**Crystals of space group Pmm2: computed Fermi velocity, density and mean nearest-neighbour distance**

We calculated Fermi velocity, density and mean nearest-neighbour distance for 12 crystals of space group Pmm2 with LDA in the unnamed code, and the results are collected in the table below.

```
crystal	mean Fermi velocity (×10⁵ m/s)	density (g/cm³)	mean nearest-neighbour distance (Å)
HfSnPbC	5.314	9.63	2.34
Ru2AsTe	3.683	9.74	2.49
Ru2SbS	3.592	9.27	2.42
Ru2SN	3.476	8.76	2.19
Ru2PS	3.326	7.92	2.35
Ru2AsSe	3.325	9.33	2.45
Ru2AsO	2.250	9.73	2.28
CsTiSeO	2.140	4.62	2.27
CsTiSeS	1.421	3.90	2.57
RbTiSeS	1.345	3.42	2.54
KTiSeS	1.342	2.92	2.50
CsTiTeSe	1.293	4.29	2.72
```

Sorting by density mostly sorts by Fermi velocity as well: crystals with a higher density generally show a higher Fermi velocity. Ru2AsO and Ru2SbS are a case where it does not hold. Ru2AsO has 9.73 g/cm³ for density and Ru2SbS has 9.27 g/cm³, yet the Fermi velocity of Ru2AsO is lower, at 2.250 ×10⁵ m/s against 3.592 ×10⁵ m/s.